Crystals of space group P4mm that contain ruthenium: density and mean nearest-neighbour distance

We calculated the density and mean nearest-neighbour distance of 11 crystals of space group P4mm that contain ruthenium. The method was PBEsol, and the program was GPAW 26.7.0.

```
crystal      density (g/cm³)  mean nearest-neighbour distance (Å)
Al3NiRhRu                7.4                                 2.53
Al9AgIrRu                6.0                                 2.71
Ti2Al3IrRu4              9.4                                 2.59
Ti2Al3NiRu4              7.9                                 2.57
TiAlPtRu                10.8                                 2.63
CoNiPtRu3               13.5                                 2.55
AlGaNiRu                 8.4                                 2.54
TiGaNiRu                 8.7                                 2.55
TaAlCoRu                11.2                                 2.59
Ti2Al3AgRu4              8.1                                 2.58
TiAlNiRu                 7.4                                 2.56
```

Of all crystals listed, Al9AgIrRu has the largest mean nearest-neighbour distance (2.71 Å). Al3NiRhRu has the smallest mean nearest-neighbour distance (2.53 Å). Within this set, the mean nearest-neighbour distance does not follow the density in any evident way.